Calculated maximum gap near the Fermi level and distance to the site's neighbours for point defects in crystals that contain silver

The following maximum gap near the Fermi level and distance to the site's neighbours of 9 point defects in crystals that contain silver were calculated with Quantum ESPRESSO 7.5 at the PBEsol level.

| crystal | crystal structure | defect | max. gap near the Fermi level (eV) | mean distance to neighbours (Å) |
|---|---|---|---|---|
| Ag4SO | P-43m | F-doped, cell of 24 atoms | 0.23 | 2.2160 |
| CaAgPO4 | Cmcm | Hg-doped, cell of 28 atoms | 1.41 | 2.5612 |
| AlAgS2 | I-42d | Co-doped, cell of 32 atoms | 0.44 | 2.2811 |
| In2CuAgTe4 | I-4 | Ti-doped, cell of 32 atoms | 0.27 | 2.6719 |
| AgCl | R-3m | S-doped, +2.4% biaxial strain in the (111) plane, cell of 32 atoms | 0.62 | 2.5038 |
| NaAgCl2 | P4/mmm | S-doped, cell of 32 atoms | 1.29 | 2.5738 |
| Cs2InAgF6 | Fm-3m | 16.7% O | 1.59 | 2.0156 |
| Y2CoAgSb2 | R3m | 25% Pt | 0.49 | 2.8216 |
| Ag2O | Pn-3m | H-doped, cell of 24 atoms | 0.38 | 1.8623 |

Knowing the distance to the site's neighbours of a crystal here says little about its maximum gap near the Fermi level. Cs2InAgF6 with 16.7% O has the largest maximum gap near the Fermi level in the table (1.59 eV), and F-doped Ag4SO has the smallest maximum gap near the Fermi level (0.23 eV).